# Mean nearest-neighbour distance and density of elemental crystals

Calculations with revTPSS in VASP 6.6.1 provide the mean nearest-neighbour distance and density of 19 elemental crystals, which are given in the table below.

| crystal | structure | mean nearest-neighbour distance (Å) | density (g/cm³) |
|---|---|---|---|
| C | P6_3/mmc | 1.5377 | 3.5 |
| Si | Cmcm | 2.3414 | 2.2 |
| Ge | diamond | 2.4712 | 5.2 |
| Ru | hcp | 2.6456 | 12.4 |
| Ti | P6/mmm | 2.6829 | 4.8 |
| Pt | fcc | 2.7695 | 21.6 |
| Al | fcc | 2.8325 | 2.8 |
| Ag | P6_3/mmc | 2.8563 | 10.7 |
| Te | P3_121 | 2.8629 | 6.2 |
| Nb | hcp | 2.8699 | 8.4 |
| Sn | Pm-3m | 3.0314 | 7.1 |
| Te | C2/m | 3.0390 | 6.7 |
| Zr | bcc | 3.0693 | 6.8 |
| Sb | I4_1/amd | 3.0816 | 7.2 |
| Bi | R-3m | 3.0864 | 10.0 |
| Mg | P6_3/mmc | 3.1663 | 1.8 |
| Sn | fcc | 3.3299 | 7.5 |
| La | P6_3/mmc | 3.6636 | 6.5 |
| Ba | bcc | 4.3070 | 3.7 |

The mean nearest-neighbour distance ranges from 1.5377 Å for C to 4.3070 Å for Ba. Sorting the crystals by density gives no recognizable order in the mean nearest-neighbour distance.